Table of change in volume per atom and distance to the site's neighbours for point defects in crystals that contain tin

Each row of the table is one of 16 point defects in crystals that contain tin. The columns give the change in volume per atom and distance to the site's neighbours. All entries were obtained with PBEsol in GPAW.

| crystal | crystal structure | defect | change in volume (%) | mean distance to neighbours (Å) |
|---|---|---|---|---|
| SnPb | R-3m | Ag-doped, cell of 32 atoms | −1.2 | 3.271 |
| GeSn3Te4 | Cm | 12.5% As, +1.2% biaxial strain in the (10-10) plane | −2.6 | 2.970 |
| Cu3Au3Sn2 | Amm2 | 16.7% Ag | −0.4 | 2.879 |
| Ge3Sn | R3m | Bi-doped, cell of 28 atoms | 3.1 | 2.822 |
| Ni3Sn2S2 | R-3m | 25% As | −2.0 | 2.718 |
| CdCu2SnSe4 | I-42m | Sb-doped, cell of 32 atoms | 0.6 | 2.670 |
| ZrNiSn | I-4m2 | Al-doped, −1% biaxial strain in the (001) plane, cell of 24 atoms | −0.2 | 2.577 |
| ZrSn3S8 | R-3m | 12.5% Sb | 9.9 | 2.522 |
| Si5Ge4Sn3 | P3m1 | 16.7% Ga | −1.8 | 2.498 |
| Cu2ZnSnS4 | I-42m | Zr-doped, cell of 32 atoms | 2.8 | 2.416 |
| Si2GeSnC2 | P3m1 | 25% Ga | −0.1 | 2.413 |
| Si4SnC5 | R3m | P-doped, cell of 40 atoms | 2.8 | 2.194 |
| SiSnC2 | P3m1 | Pb-doped, cell of 48 atoms | 0.6 | 2.186 |
| Si2Sn | Cm | 12.5% C | −7.0 | 2.107 |
| Si5Sn | P3m1 | B-doped, cell of 24 atoms | −4.1 | 2.103 |
| SnO2 | P4_2/mnm | Ge-doped, cell of 24 atoms | −2.8 | 1.943 |

No clear tendency links the change in volume per atom to the distance to the site's neighbours here. The mean change in volume per atom is 3.6 % for the 3 crystals that contain sulfur. For the rest it is −1.0 %. No crystal in the table exceeds the change in volume per atom of ZrSn3S8 with 12.5% Sb, which is 9.9 %. None falls below that of Si2Sn with 12.5% C, which is −7.0 %.